The following table gathers the effective electron mass, band gap, mean nearest-neighbour distance and effective hole mass of 9 crystals of three elements. All values come from calculations with PW91, carried out in SIESTA 5.4.2.

```
crystal           electron mass (mₑ)  band gap (eV)  mean nearest-neighbour distance (Å)  hole mass (mₑ)
Al3Sb2As (I-4m2)                 0.1            0.9                               2.6176           0.171
VGaO4 (Cmmm)                     0.7            0.4                               1.8961           1.884
KBrO4 (I4_1/a)                   0.8            2.6                               1.8598           4.787
CdHgS2 (Pmn2_1)                  0.1            0.4                               2.5776           0.153
KAgCl2 (P-3m1)                   0.4            2.8                               2.9179           1.587
Mg2AsI (P3m1)                    0.1            1.5                               2.7458           0.279
ScInO3 (C2/m)                    0.4            2.6                               2.0719           2.721
TiRuO3 (R3c)                     1.4            0.5                               1.9780           0.904
MgZnO2 (P-4m2)                   0.3            2.0                               1.9977           0.796
```

In most cases, a crystal with a larger effective hole mass also has a larger effective electron mass, though this should be read as a tendency rather than a strict rule. The tendency does not hold for ScInO3 and TiRuO3. With a larger effective hole mass (2.721 mₑ against 0.904 mₑ), ScInO3 still has a smaller effective electron mass (0.4 mₑ against 1.4 mₑ). The effective hole mass ranges from 0.153 mₑ for CdHgS2 up to 4.787 mₑ for KBrO4.